For each of 7 films with (110) faces, the electron affinity and band gap given in the table were obtained from r2SCAN calculations carried out with VASP. The crystal structures used in these calculations had previously been relaxed with PBE.

```
crystal,crystal structure,film,electron affinity (eV),band gap (eV)
NaCl(110),rock salt,18.1 Å,1.44,5.14
Al2O3(110),C2/m,5.7 Å,2.87,4.61
Si4SeO7(110),–,"12 Å, Se at the surface",3.75,3.13
HfGeTe4(110),Cmc2_1,3.8 Å,3.76,1.48
ZnSe(110),zinc blende,16.2 Å,3.95,2.05
InAgS2(110),I-42d,4.2 Å,3.99,2.33
AgIO4(110),I-42m,14.7 Å,6.43,0.51
```

Of all entries, NaCl(110) has the largest band gap and AgIO4(110) the smallest band gap, at 5.14 eV and 0.51 eV respectively. In the majority of cases, the crystals of larger electron affinity are those of smaller band gap. One departure from the trend concerns InAgS2(110) and HfGeTe4(110). With 3.99 eV against 3.76 eV, InAgS2(110) has the larger electron affinity, but its band gap (2.33 eV) is larger than that of HfGeTe4(110) (1.48 eV).